The table below lists the band gaps of 11 crystals of three elements, calculated with mTASK in VASP. These values were computed on structures that had already been relaxed with r2SCAN. The mean atomic mass needs no calculation of this kind, since it follows from the formula of each crystal.

| crystal | structure | mean atomic mass (u) | band gap (eV) |
|---|---|---|---|
| LuVO4 | I4_1/amd | 48 | 4.05 |
| Nb3MoN4 | Pmm2 | 54 | 0.00 |
| Hf3TiO8 | P-43m | 59 | 4.57 |
| ZrHf3O8 | P-43m | 63 | 6.08 |
| HfVNi4 | Pmmn | 77 | 0.00 |
| Ga3Sb2P | Imm2 | 81 | 0.97 |
| Ga2In3As5 | Imm2 | 86 | 0.77 |
| Ag2SiTe3 | Cmc2_1 | 104 | 1.32 |
| Pb5SeS4 | C2/m | 124 | 1.60 |
| IrSnSe | P2_1/c | 130 | 0.60 |
| Cd3HgTe4 | P3m1 | 131 | 1.02 |

The 3 crystals that contain oxygen have a mean band gap of 4.90 eV, the others one of 0.79 eV. I don't see a clear connection between the band gap and the mean atomic mass in these results.